This page collects calculated density, volume per atom and band gap for 8 crystals of two elements. The calculations used revPBE in the unnamed plane-wave code. Mean atomic masses were not calculated. They were taken from the formulas.

```
crystal	density (g/cm³)	volume per atom (Å³)	band gap (eV)	mean atomic mass (u)
TaC (rock salt)	14.16	11.31	0.00	96
SnS (Cmcm)	5.04	24.86	0.88	75
GaAs (zinc blende)	4.96	24.23	0.10	72
ZrS (rock salt)	5.65	18.11	0.00	62
CeO2 (fluorite)	6.89	13.82	1.86	57
ZrC (NiAs type)	6.51	13.17	0.00	52
MgS (rock salt)	2.56	18.29	2.84	28
MgO (rock salt)	3.39	9.86	4.33	20
```

A higher density mostly goes with a smaller band gap here. CeO2 breaks the pattern when set beside GaAs. Its density is higher (6.89 g/cm³ against 4.96 g/cm³). Its band gap, however, is larger (1.86 eV against 0.10 eV).